## Results for sheets that contain cadmium: band gap and layer spacing

The table lists 7 sheets that contain cadmium with their band gap and layer spacing, all calculated with LDA in SIESTA.

| crystal | form | band gap (eV) | layer spacing (Å) |
|---|---|---|---|
| CdF2 | parallel, F over Cd | 3.465 | 3.323 |
| CdSn3O4 | 2 layers | 0.506 | 4.483 |
| CdSn5O6 | 2 layers | 0.268 | 4.620 |
| Zn3CdCl8 | 2 layers | 4.364 | 5.670 |
| CdCl2 | parallel, Cl over Cl | 3.970 | 6.269 |
| CdI2 | parallel, I over a deeper I | 2.318 | 6.670 |
| CdPbTe2 | 3 layers | 0.372 | 8.153 |

There is no clear connection here between the band gap and the layer spacing. Of the crystals in the table, Zn3CdCl8 has the largest band gap, 4.364 eV, and CdSn5O6 the smallest, 0.268 eV.